## Crystals of space group Fm-3m, calculated elastic constant C11 and elastic constant C44

The table below gives the elastic constant C11 and elastic constant C44 of 10 crystals of space group Fm-3m, which I calculated with PET-OMat-S in UPET.

```
crystal	C11 (GPa)	C44 (GPa)
Al7Pt	153.7	23.9
Li3Zn	25.1	17.2
Cs2NaYF6	49.1	18.9
Ba2LuNbO6	273.0	77.4
Cs2NaCoF6	48.6	23.2
Cr3Si	235.3	122.2
Li3Cd	24.7	16.4
Li6VBr2Cl6	39.8	16.6
Li3Hg	27.1	19.3
Ba2YNbO6	260.4	66.1
```

I see a general tendency for elastic constant C44 and elastic constant C11 to increase together. Li3Zn goes against this. Its elastic constant C44 is higher than that of Li6VBr2Cl6 (17.2 GPa against 16.6 GPa), yet its elastic constant C11 is lower (25.1 GPa against 39.8 GPa). Replacing one element by the next in its group does not shift the elastic constant C11 consistently (Li3Zn 25.1 GPa, Li3Cd 24.7 GPa, Li3Hg 27.1 GPa). Mean elastic constant C11: 29.2 GPa for the 4 crystals that contain lithium, 170.0 GPa for the rest. Ba2LuNbO6 has the highest elastic constant C11 in the table, at 273.0 GPa, and Li3Cd the lowest, at 24.7 GPa.